Here we turn to 9 single layers, whose density of states near the Fermi level and net spin moment per atom were calculated with r2SCAN. All calculations were made in VASP 6.6.1, and the table below sets out the results. The geometry of each crystal comes from an earlier relaxation with PBE, which is a different method from the one used here.

| crystal | DOS within 0.2 eV of the Fermi level (states/eV per atom) | net moment per atom (μB) |
|---|---|---|
| VPt2Te6 | 0.333 | 0.197 |
| VPt2Se6 | 0.325 | 0.114 |
| ZrTiVS6 | 0.342 | 0.111 |
| ZrTiMoS6 | 0.307 | 0.223 |
| VSnSe4 | 0.363 | 0.162 |
| ZrVSe4 | 0.301 | 0.188 |
| HfVSe3S | 0.258 | 0.194 |
| Ti2ReSn2Se10 | 0.350 | 0.079 |
| V2SnS6 | 0.581 | 0.222 |

The net spin moment per atom spans a range from 0.079 μB for Ti2ReSn2Se10 up to 0.223 μB for ZrTiMoS6. One looks in vain here for a clear link between the density of states near the Fermi level and the net spin moment per atom.